### Point defects in crystals that contain selenium: substitution energy and distance to the site's neighbours

So what we're looking at is substitution energy and distance to the site's neighbours for 16 point defects in crystals that contain selenium, all calculated with PBE+D3(BJ) in VASP.

| crystal | crystal structure | defect | substitution energy (eV) | mean distance to neighbours (Å) |
|---|---|---|---|---|
| W4SeS7 | Cm | Cl-doped, cell of 24 atoms | 1.666 | 2.52 |
| PtSeS | P3m1 | Al-doped, cell of 24 atoms | -0.859 | 2.52 |
| VMoSe2S2 | P3m1 | Br-doped, cell of 24 atoms | 0.542 | 2.58 |
| TiMoTe2Se2 | P-6m2 | Sb-doped, −0.8% biaxial strain in the (0001) plane, cell of 24 atoms | 1.460 | 2.74 |
| Sn2SeS3 | P2/m | Bi-doped, cell of 24 atoms | 1.375 | 3.05 |
| TaWSeS3 | P3m1 | As-doped, cell of 24 atoms | 1.617 | 2.57 |
| Mo2Se3S | P3m1 | N-doped, cell of 24 atoms | 1.896 | 2.00 |
| GaIn3Se3S | P3m1 | Ge-doped, +3% biaxial strain in the (0001) plane, cell of 32 atoms | 1.263 | 2.62 |
| Sb4Te3Se3 | P-1 | Bi-doped, cell of 30 atoms | 1.330 | 3.08 |
| WMo3Se8 | Pmm2 | Bi-doped, cell of 24 atoms | 5.212 | 2.76 |
| ScSbTe2Se | R3m | P-doped, cell of 35 atoms | 1.288 | 2.54 |
| Mo2SeS3 | P3m1 | P-doped, cell of 24 atoms | 1.628 | 2.42 |
| W3MoTe5Se3 | Pm | As-doped, cell of 24 atoms | 0.956 | 2.60 |
| Pt3Se5S | P3m1 | Sb-doped, cell of 36 atoms | 0.055 | 2.65 |
| NbSe2 | P-6m2 | S-doped, cell of 36 atoms | -0.452 | 2.47 |
| Al2SeS | P-6m2 | N-doped, cell of 32 atoms | 1.621 | 1.88 |

Among these crystals, Bi-doped Sb4Te3Se3 has the largest distance to the site's neighbours, 3.08 Å, while N-doped Al2SeS has the smallest, 1.88 Å. For distance to the site's neighbours and substitution energy, there's no clear pattern across the table. If you look at Sb-doped TiMoTe2Se2 and Bi-doped WMo3Se8, the distance to the site's neighbours is close, 2.74 Å versus 2.76 Å, but the substitution energy is 1.460 eV versus 5.212 eV, which is a clear difference. Here every defect is neutral, and the pure elements serve as the source and sink for the exchanged atoms.